Entries: 6 crystals that contain selenium. Columns: band gaps, as calculated with rMS-RPBEl in VASP. The crystal structures had been relaxed with r2SCAN+rVV10 before these calculations. The mean atomic mass follows directly from the formula and is not a calculated value.

```
crystal       structure  mean atomic mass (u)  band gap (eV)
GeSnSe2          P2_1/c                    87            0.9
GeSnSe2          Pmc2_1                    87            0.8
GeSnSe2          P2_1/m                    87            0.6
TiNb2SnSe4S4       C2/m                    66            0.0
TiNbSe2S2         P-3m1                    60            0.0
Se2C             rutile                    57            2.6
```

No clear link between the mean atomic mass and the band gap is visible here.